### Calculated maximum gap near the Fermi level and maximum atomic spin moment of point defects in crystals that contain rubidium

In the table that follows, 6 point defects in crystals that contain rubidium are listed together with their maximum gap near the Fermi level and maximum atomic spin moment, as calculated with PBEsol in SIESTA.

| crystal | crystal structure | defect | max. gap near the Fermi level (eV) | max. spin moment of an atom (μB) |
|---|---|---|---|---|
| CsRbNaScF6 | F-43m | Na vacancy, cell of 39 atoms | 7.123 | 0.1 |
| RbMgF3 | P6_3/mmc | Rb vacancy (site 1 of 2), cell of 29 atoms | 6.935 | 0.2 |
| RbBF4 | Cmcm | F vacancy (site 2 of 2), cell of 35 atoms | 5.161 | 0.7 |
| RbLaS2 | R-3m | La vacancy, cell of 27 atoms | 2.549 | 0.4 |
| Rb2MnCl6 | Fm-3m | O-doped, cell of 36 atoms | 0.651 | 2.9 |
| Rb2MnS2 | Ibam | 25% Ba | 0.491 | 3.9 |

The maximum atomic spin moment tends to be smaller where the maximum gap near the Fermi level is larger. Comparison of the F vacancy in RbBF4 with the La vacancy in RbLaS2 shows a departure from this pattern. The maximum gap near the Fermi level of the F vacancy in RbBF4 is larger (5.161 eV compared with 2.549 eV), whereas its maximum atomic spin moment is larger (0.7 μB compared with 0.4 μB). The values of the maximum gap near the Fermi level extend from 0.491 eV, obtained for Rb2MnS2 with 25% Ba, up to 7.123 eV, obtained for the Na vacancy in CsRbNaScF6.